## Calculated formation energy and volume per atom of crystals of space group R3m that contain sulfur

For 13 crystals of space group R3m that contain sulfur, the table lists formation energy and volume per atom. These are calculated values, obtained with r2SCAN in VASP. Unlike the other values, the mean atomic mass does not depend on the calculations, only on the formula.

```
crystal     formation energy (eV/atom)  volume per atom (Å³)  mean atomic mass (u)
Hg5Te4S                        -0.1695                33.622                   155
CdPb4Te4S                      -0.5081                31.683                   148
In4CdAs4S                      -0.4621                27.971                    90
GePbTeS                        -0.3071                27.843                   110
ZnIn4As4S                      -0.4519                26.915                    86
Cd4HgS5                        -0.6742                25.594                    81
CdS                            -0.7966                25.464                    72
Mg3Pb5SeS7                     -0.9708                23.490                    88
CuSiSbS                        -0.2133                21.875                    61
MgZnS2                         -1.3014                21.039                    38
CuGeAsS                        -0.2753                20.049                    61
AlCuS2                         -0.8648                18.485                    39
NbGaCS                         -0.3431                13.809                    52
```

The volume per atom ranges from 13.809 Å³ for NbGaCS up to 33.622 Å³ for Hg5Te4S. On the whole, crystals with a higher mean atomic mass also have a larger volume per atom, though not without exceptions. Take Mg3Pb5SeS7 and Cd4HgS5, which do not fit: the mean atomic mass of Mg3Pb5SeS7 is higher (88 u, against 81 u for Cd4HgS5), whilst its volume per atom is smaller (23.490 Å³, against 25.594 Å³). The 3 crystals that contain tellurium have a mean volume per atom of 31.049 Å³, compared with 22.469 Å³ for the rest.